For 14 crystals that contain antimony, the formation energy, degree of spin polarisation near the Fermi level and maximum atomic spin moment were calculated with PBEsol. The calculations were performed with GPAW, and the results are collected in the table. The mean atomic mass is not a calculated quantity. It follows directly from the chemical formula.

| crystal | structure | formation energy (eV/atom) | mean atomic mass (u) | degree of spin polarisation (%) | max. spin moment of an atom (μB) |
|---|---|---|---|---|---|
| Cr2BiSb3 | Pm | 0.168 | 113.04 | 82.27 | 1.978 |
| MnNi2Sb | P6_3/mmc | -0.071 | 73.52 | 8.21 | 3.510 |
| Li6CoSb2 | P-62m | -0.133 | 38.23 | 48.82 | 1.350 |
| FeCo6Sb | P4/mmm | 0.051 | 66.40 | 50.61 | 2.388 |
| CrPdSb2 | P-3m1 | -0.132 | 100.48 | 9.78 | 2.712 |
| Ce2SbO2 | I4/mmm | -2.653 | 86.80 | 93.74 | 0.490 |
| Fe3WSb4 | P2/m | 0.130 | 104.80 | 48.38 | 1.892 |
| V2SbTe | P-6m2 | -0.097 | 87.81 | 40.20 | 1.435 |
| Cr3WSb4 | P2/m | 0.268 | 103.36 | 33.75 | 2.620 |
| Mn2CdNiSb2 | R3m | 0.202 | 87.42 | 13.82 | 3.744 |
| CrPtSb2 | P-3m1 | -0.151 | 122.65 | 6.02 | 2.860 |
| Co2Sb | P4/nmm | 0.031 | 79.88 | 48.98 | 0.988 |
| CeZnSbO | P4/nmm | -1.625 | 85.81 | 95.91 | 0.808 |
| LaFe2SbO6 | R32 | -1.764 | 46.84 | 63.80 | 2.607 |

The maximum atomic spin moment ranges from 0.490 μB for Ce2SbO2 to 3.744 μB for Mn2CdNiSb2. Where the maximum atomic spin moment is larger, the degree of spin polarisation near the Fermi level is mostly lower. This trend is not followed by LaFe2SbO6 and V2SbTe. For LaFe2SbO6, the maximum atomic spin moment is 2.607 μB and the degree of spin polarisation near the Fermi level is 63.80 %, while for V2SbTe they are 1.435 μB and 40.20 %. Thus the maximum atomic spin moment of LaFe2SbO6 is larger, but its degree of spin polarisation near the Fermi level is higher. When the crystals are divided according to whether they contain oxygen, the mean maximum atomic spin moment is 1.302 μB for the 3 that do and 2.316 μB for those that do not.